# Crystals that contain scandium: calculated density and Debye temperature

This table gives density and Debye temperature for 14 crystals that contain scandium. The values are not measured. They were calculated with PBE, using VASP 6.6.1.

| crystal | density (g/cm³) | elastic Debye temperature (K) |
|---|---|---|
| ScRu (CsCl type) | 7.309 | 358.13 |
| ScGa3 (Cu3Au type) | 6.019 | 312.22 |
| Sc3TlC (Pm-3m) | 6.167 | 447.89 |
| ScGaAu2S4 (P-3m1) | 6.003 | 221.18 |
| LaSc3O6 (R3) | 4.724 | 533.61 |
| Sc4AlRu3 (Im-3m) | 6.161 | 391.45 |
| ScTlTe2 (R-3m) | 6.511 | 182.27 |
| MgScB4 (Immm) | 3.153 | 1077.03 |
| Sc2Al3In3N8 (Cmm2) | 4.822 | 495.99 |
| ScInPd2 (Heusler) | 8.653 | 269.80 |
| ScAs (rock salt) | 4.816 | 403.62 |
| ScAlO3 (cubic perovskite) | 4.112 | 872.05 |
| YSc4N5 (I4/m) | 4.609 | 794.61 |
| ScN (rock salt) | 4.247 | 880.29 |

Crystals with a higher Debye temperature mostly have a lower density. This is a tendency, not a strict rule. ScRu and ScGaAu2S4 do not follow this tendency. ScRu has the higher Debye temperature (358.13 K against 221.18 K), but its density is higher (7.309 g/cm³ against 6.003 g/cm³). Of all crystals in the table, ScInPd2 has the highest density and MgScB4 the lowest.